## Results for crystals that contain gallium: Poisson's ratio, Debye temperature and estimated Vickers hardness

The 11 crystals that contain gallium in the following table were each treated with PET-MAD-S 1.6+D3(BJ) in UPET, and the table shows the calculated Poisson's ratio, Debye temperature and estimated Vickers hardness.

| crystal | structure | Poisson's ratio | elastic Debye temperature (K) | estimated Vickers hardness (GPa) |
|---|---|---|---|---|
| Al3GaB2N6 | P1 | 0.234 | 1011.55 | 24.45 |
| Al2GaB3P6 | Cm | 0.199 | 664.91 | 11.70 |
| AlGa4P5 | I-4 | 0.248 | 438.18 | 7.48 |
| AlGa4As5 | I-4 | 0.250 | 334.10 | 6.18 |
| Ga3SbAsP | Imm2 | 0.242 | 322.43 | 6.08 |
| Ga3SbAsP | P3m1 | 0.248 | 316.40 | 5.84 |
| AlGaIn2As2P2 | Fmm2 | 0.280 | 316.02 | 5.32 |
| Ga3In2As4P | R3m | 0.269 | 292.76 | 5.21 |
| Ga2In2SbAsP2 | Pm | 0.277 | 285.41 | 4.97 |
| Ga6In6Sb9AsP2 | P1 | 0.275 | 237.98 | 4.09 |
| AlGaIn2Sb4 | Cm | 0.285 | 220.90 | 3.58 |

The highest Poisson's ratio here is that of AlGaIn2Sb4, 0.285, and the lowest is found for Al2GaB3P6, 0.199. If the crystals are compared in pairs, the one with the higher Debye temperature usually has the lower Poisson's ratio.

AlGaIn2As2P2 and Ga6In6Sb9AsP2 go against this tendency. The Debye temperature is higher for AlGaIn2As2P2 (316.02 K) than for Ga6In6Sb9AsP2 (237.98 K), whereas the Poisson's ratio of AlGaIn2As2P2, 0.280, is higher than that of Ga6In6Sb9AsP2, 0.275. Of the crystals in the table, 5 contain indium. Their mean Poisson's ratio is 0.277, whereas that of the rest is 0.237.

Whether all of these crystals can be made is not something this type of calculation can answer, and some exist only on paper.